Each row of the table is one of 11 films with (11-20) faces, with its electron affinity, band gap and ionisation energy as obtained from PBEsol calculations in Quantum ESPRESSO 7.5.

| crystal | crystal structure | film | electron affinity (eV) | band gap (eV) | ionisation energy (eV) |
|---|---|---|---|---|---|
| GeS(11-20) | R3m | 3.8 Å | 3.9 | 1.0 | 4.959 |
| GaBN2(11-20) | P3m1 | 7.2 Å | 3.2 | 2.1 | 5.268 |
| ZnSe(11-20) | wurtzite | 4.0 Å | 3.3 | 2.8 | 6.015 |
| GaIn4Sb2P3(11-20) | R3m | 6.4 Å | 4.6 | 0.4 | 4.987 |
| GaAgO2(11-20) | P3m1 | 6.3 Å | 5.3 | 0.8 | 6.154 |
| GaIn2P3(11-20) | P3m1 | 8.1 Å | 4.0 | 1.3 | 5.293 |
| Zn2CdSe3(11-20) | P3m1 | 6.1 Å | 3.9 | 1.7 | 5.662 |
| InAgO2(11-20) | R-3m | 9.9 Å | 4.7 | 0.4 | 5.108 |
| BN(11-20) | wurtzite | 8.9 Å | 2.9 | 3.8 | 6.678 |
| ScInSeS(11-20) | – | 7 Å, Se at the surface | 3.8 | 1.0 | 4.756 |
| Al3GaSb4(11-20) | R3m | 4.4 Å | 3.8 | 1.3 | 5.081 |

In this table, a larger band gap mostly goes along with a smaller electron affinity. One exception is GaIn2P3(11-20) compared with ScInSeS(11-20): its band gap is larger, 1.3 eV against 1.0 eV, but its electron affinity of 4.0 eV is larger than the 3.8 eV of ScInSeS(11-20). Of the crystals in the table, GaAgO2(11-20) has the largest electron affinity, at 5.3 eV, and BN(11-20) has the smallest, at 2.9 eV.